# Point defects in crystals that contain silicon, with calculated change in volume per atom and distance to the site's neighbours

This table gives the change in volume per atom and distance to the site's neighbours of 8 point defects in crystals that contain silicon. The values come from r2SCAN+rVV10 calculations run in VASP.

```
crystal     crystal structure    defect  change in volume (%)  mean distance to neighbours (Å)
SiGe                 wurtzite    25% As                 0.866                            2.400
Ir3Si                  I4/mcm    25% Ge                 1.018                            2.549
Si3Ge3Sn2                  Cm  16.7% As                 1.445                            2.598
ZrNi2Si2               I4/mmm    25% Ga                 2.084                            2.329
CoNi2PtSi4                 Pm    25% Ga                 2.578                            2.496
YSi2                   P6/mmm    25% Ge                 3.112                            2.393
Co4NiSi10                C2/m    25% Pt                 4.869                            2.466
CoNi4Si10                Immm    10% In                 5.355                            2.649
```

Among these crystals, the change in volume per atom is largest for CoNi4Si10 with 10% In (5.355 %). It is smallest for SiGe with 25% As (0.866 %). The distance to the site's neighbours varies without a clear pattern when the crystals are compared by change in volume per atom. Among the crystals, 3 contain cobalt. Their mean change in volume per atom is 4.267 %, against 1.705 % for the rest.